## Calculated density of states near the Fermi level and maximum atomic spin moment for a set of point defects in crystals that contain cobalt

The table lists density of states near the Fermi level and maximum atomic spin moment for 7 point defects in crystals that contain cobalt, calculated at the vdW-DF-cx level with SIESTA 5.4.2. The underlying crystal structures were obtained by relaxation with PBE.

```
crystal      crystal structure                                              defect  DOS within 0.4 eV of the Fermi level (states/eV per atom)  max. spin moment of an atom (μB)
Fe2CoNi3Pt2               C2/m                                              25% Zn                                                      0.952                             2.946
Fe2CoPt                   Pmm2                          Ag-doped, cell of 24 atoms                                                      0.751                             2.822
Zr2FeCo3                  R-3m                                            12.5% Na                                                      1.153                             1.985
Co23B6                   Fm-3m                    C interstitial, cell of 30 atoms                                                      1.122                             1.865
AlCo2Ni                 I4/mmm                                              20% Cd                                                      1.222                             1.333
Co2NiSi6                 P-3m1  Co-on-Si antisite (next to 4 Co), cell of 36 atoms                                                      0.339                             0.696
Ta4Co2N                  Fd-3m                    B interstitial, cell of 29 atoms                                                      0.926                             0.595
```

Extremes of maximum atomic spin moment: Fe2CoNi3Pt2 with 25% Zn at 2.946 μB and the B interstitial in Ta4Co2N at 0.595 μB. Across the table, the density of states near the Fermi level gives little indication of the maximum atomic spin moment. The 3 crystals that contain iron have a mean maximum atomic spin moment of 2.584 μB, against 1.122 μB for the rest.